For 8 crystals that contain tungsten, volume per atom and density were calculated with PBEsol using Quantum ESPRESSO 7.5 and are tabulated below.

```
crystal            volume per atom (Å³)  density (g/cm³)
TiAl2WSn2 (Cc)                   19.530            7.413
W2SiGeO8 (Cmm2)                   9.806            8.416
WMoN2 (R-3m)                      9.929           12.869
NbW2Mo (Cmm2)                    15.994           14.445
Ta4W4SiCN4 (C222)                12.313           14.981
Ta2W2CN (P2/m)                   12.765           16.382
CoIrRuW (Pmmm)                   13.194           16.866
TcW3 (Pm-3n)                     15.426           17.477
```

Across the table, volume per atom and density vary without a clear relation. The relation used is density = mean atomic mass / volume per atom. In u and Å³, a factor of 1.6605 converts the result to g/cm³. Whether all of these crystals can be made does not follow from the calculations. Some are known only on paper.